We start with 14 crystals of four elements. Their mean nearest-neighbour distance, density and formation energy were calculated with SOGGA11 in VASP 6.6.1, and the table shows the results. The mean atomic mass, by contrast, is not a result of the calculations. It can be found from the formula.

\begin{tabular}{lrrrrr}
\hline
crystal & structure & mean nearest-neighbour distance (Å) & mean atomic mass (u) & density (g/cm³) & formation energy (eV/atom) \\
\hline
TaWSiC & R3m & 2.2875 & 101.2 & 12.02 & -0.238 \\
CuAuPd4Sn2 & Pmmm & 2.8077 & 115.5 & 11.47 & -0.404 \\
HfWSiC & R3m & 2.3078 & 100.6 & 11.35 & -0.455 \\
CoPt2W2Si4 & P3m1 & 2.4451 & 103.2 & 10.66 & -0.059 \\
CoPd2W2Si4 & P3m1 & 2.4160 & 83.5 & 8.91 & 0.088 \\
ZrWSiC & R3m & 2.3099 & 78.8 & 8.81 & -0.482 \\
TiWSiC & R3m & 2.2652 & 68.0 & 8.31 & -0.456 \\
CoNi2W2Si4 & P3m1 & 2.3827 & 72.9 & 8.31 & -0.009 \\
Cu2GeSnP4 & I-4 & 2.3176 & 55.3 & 4.57 & -0.040 \\
Cd2SiSnP4 & I-4 & 2.3631 & 61.9 & 4.38 & -0.152 \\
BaAlGaO4 & P6\_3 & 1.9450 & 42.6 & 4.31 & -2.293 \\
Ba2Al3GaO8 & P3 & 1.9365 & 39.5 & 4.09 & -2.517 \\
Be2GeSnP4 & I-4 & 2.2285 & 41.7 & 3.73 & -0.344 \\
CaAlPO & P6\_3mc & 2.0636 & 28.5 & 2.60 & -1.836 \\
\hline
\end{tabular}

The density follows the mean atomic mass fairly well here. In most pairs of crystals, the one with the higher mean atomic mass also has the higher density. Not every pair follows this pattern. Compare CuAuPd4Sn2 and TaWSiC: CuAuPd4Sn2 has the higher mean atomic mass, 115.5 u to 101.2 u, and still its density, 11.47 g/cm³, is lower than the 12.02 g/cm³ of TaWSiC. Although the atoms of CuAuPd4Sn2 are heavier than those of TaWSiC, CuAuPd4Sn2 is the less dense crystal. This is because each atom occupies more space, 16.7 Å³ compared with 14.0 Å³. Density depends only on mass and volume per atom, so the larger volume more than makes up for the heavier atoms. The density ranges from 2.60 g/cm³ for CaAlPO up to 12.02 g/cm³ for TaWSiC.